Data set: mean nearest-neighbour distance and density of crystals of space group I4/mcm

We calculate the mean nearest-neighbour distance and density of 6 crystals of space group I4/mcm with optB88-vdW, running SIESTA, and collect the results in this table. We derive the mean atomic mass from the chemical formula, not from the calculations.

| crystal | mean nearest-neighbour distance (Å) | density (g/cm³) | mean atomic mass (u) |
|---|---|---|---|
| InTe | 3.081 | 5.9 | 121.21 |
| In2Ir | 2.843 | 11.2 | 140.62 |
| In2Rh | 2.816 | 8.9 | 110.85 |
| Zr2Ir | 2.814 | 10.2 | 124.89 |
| In2Co | 2.712 | 8.3 | 96.19 |
| LaAlO3 | 2.048 | 6.4 | 42.78 |

The mean nearest-neighbour distance and the mean atomic mass tend to rise together: a larger mean nearest-neighbour distance usually comes with a higher mean atomic mass. The tendency does not hold for InTe and In2Ir. Although InTe has a larger mean nearest-neighbour distance (3.081 Å, against 2.843 Å for In2Ir), its mean atomic mass of 121.21 u is lower than the 140.62 u of In2Ir. InTe has the largest mean nearest-neighbour distance in the table, at 3.081 Å, and LaAlO3 has the smallest, at 2.048 Å. The mean nearest-neighbour distance climbs at each step of the series In2Co 2.712 Å, In2Rh 2.816 Å, In2Ir 2.843 Å, in which one element descends its group.